Calculated bulk modulus, formation energy and transverse speed of sound for crystals that contain hafnium

For 7 crystals that contain hafnium, the bulk modulus, formation energy and transverse speed of sound given here were computed at the vdW-DF-cx level using SIESTA.

| crystal | bulk modulus (GPa) | formation energy (eV/atom) | transverse speed of sound (km/s) |
|---|---|---|---|
| BaSrHfTiO6 (F-43m) | 176.92 | -3.6606 | 4.0 |
| HfTiO4 (I4_1md) | 223.18 | -3.4698 | 3.7 |
| HfMoN2 (P-6m2) | 306.93 | -1.2531 | 3.4 |
| HfWN2 (P-6m2) | 313.24 | -1.1942 | 3.3 |
| HfNiGe (half-Heusler) | 142.97 | -0.7553 | 2.7 |
| HfPtSi (half-Heusler) | 181.81 | -0.9998 | 2.4 |
| HfSnC2 (P-4m2) | 135.69 | 0.3198 | 2.4 |

There is a general tendency for the transverse speed of sound to decrease as the formation energy increases, with some departures from it. One departure concerns HfNiGe and HfPtSi. The formation energy is -0.7553 eV/atom for HfNiGe and -0.9998 eV/atom for HfPtSi, while the transverse speed of sound is 2.7 km/s and 2.4 km/s respectively, so the transverse speed of sound of HfNiGe is higher despite the higher formation energy.